## Calculated distance to the site's neighbours, substitution energy and maximum gap near the Fermi level of point defects in crystals that contain bismuth

Below are 12 point defects in crystals that contain bismuth with their distance to the site's neighbours, substitution energy and maximum gap near the Fermi level. All values are calculated, with PBEsol in GPAW 26.7.0.

```json
[
  {"crystal": "Zn2BiSbO6", "crystal structure": "R-3", "defect": "Se-doped, cell of 30 atoms", "mean distance to neighbours (Å)": 2.5752, "substitution energy (eV)": 2.6, "max. gap near the Fermi level (eV)": 2.2},
  {"crystal": "ZnSnBi2O6", "crystal structure": "R3", "defect": "As-doped, cell of 40 atoms", "mean distance to neighbours (Å)": 2.2992, "substitution energy (eV)": 0.6, "max. gap near the Fermi level (eV)": 3.0},
  {"crystal": "ScBi2SbTe6", "crystal structure": "–", "defect": "Cd-doped, sheet, cell of 20 atoms", "mean distance to neighbours (Å)": 3.0577, "substitution energy (eV)": 0.4, "max. gap near the Fermi level (eV)": 1.0},
  {"crystal": "Cs2AgBiBr6", "crystal structure": "Fm-3m", "defect": "Sb-doped, cell of 40 atoms", "mean distance to neighbours (Å)": 2.7915, "substitution energy (eV)": 0.4, "max. gap near the Fermi level (eV)": 0.8},
  {"crystal": "BiSbTe3", "crystal structure": "–", "defect": "Pb-doped, sheet, cell of 20 atoms", "mean distance to neighbours (Å)": 3.1586, "substitution energy (eV)": 0.4, "max. gap near the Fermi level (eV)": 0.8},
  {"crystal": "GeBi2Te4", "crystal structure": "–", "defect": "Cd-doped, sheet, cell of 28 atoms", "mean distance to neighbours (Å)": 3.0411, "substitution energy (eV)": 0.1, "max. gap near the Fermi level (eV)": 0.6},
  {"crystal": "B3BiSbAs", "crystal structure": "P3m1", "defect": "Si-doped, cell of 24 atoms", "mean distance to neighbours (Å)": 2.1044, "substitution energy (eV)": 0.1, "max. gap near the Fermi level (eV)": 0.5},
  {"crystal": "InBi2SbTe6", "crystal structure": "–", "defect": "S-doped, sheet, cell of 20 atoms", "mean distance to neighbours (Å)": 2.6575, "substitution energy (eV)": -0.2, "max. gap near the Fermi level (eV)": 0.4},
  {"crystal": "Bi3SbTe6", "crystal structure": "–", "defect": "Mg-doped, sheet, cell of 20 atoms", "mean distance to neighbours (Å)": 2.9912, "substitution energy (eV)": -0.5, "max. gap near the Fermi level (eV)": 0.9},
  {"crystal": "BiSbSe3", "crystal structure": "–", "defect": "Mg-doped, sheet, cell of 20 atoms", "mean distance to neighbours (Å)": 2.7783, "substitution energy (eV)": -1.1, "max. gap near the Fermi level (eV)": 0.6},
  {"crystal": "GeBiSbSe4", "crystal structure": "–", "defect": "Mg-doped, sheet, cell of 28 atoms", "mean distance to neighbours (Å)": 2.7746, "substitution energy (eV)": -2.0, "max. gap near the Fermi level (eV)": 0.4},
  {"crystal": "K2NbBiO6", "crystal structure": "Fm-3m", "defect": "Mo-doped, cell of 40 atoms", "mean distance to neighbours (Å)": 1.9592, "substitution energy (eV)": -5.3, "max. gap near the Fermi level (eV)": 0.4}
]
```

Of the crystals listed, Se-doped Zn2BiSbO6 has the highest substitution energy (2.6 eV) and Mo-doped K2NbBiO6 the lowest substitution energy (-5.3 eV). The substitution energy tends to grow with the maximum gap near the Fermi level, with some exceptions. The tendency does not hold for Mg-doped Bi3SbTe6 and Cd-doped GeBi2Te4. The maximum gap near the Fermi level of Mg-doped Bi3SbTe6 is larger (0.9 eV against 0.6 eV), but its substitution energy (-0.5 eV) is lower than that of Cd-doped GeBi2Te4 (0.1 eV). The same break occurs between Mg-doped BiSbSe3 and S-doped InBi2SbTe6, too. In my data Mg-doped BiSbSe3 has a maximum gap near the Fermi level of 0.6 eV and S-doped InBi2SbTe6 one of 0.4 eV, so the maximum gap near the Fermi level of Mg-doped BiSbSe3 is larger. Even so, the substitution energy of Mg-doped BiSbSe3 comes out at -1.1 eV, which is lower than the -0.2 eV of S-doped InBi2SbTe6.

I consider only neutral defects, with energies given for atoms exchanged with the pure elements.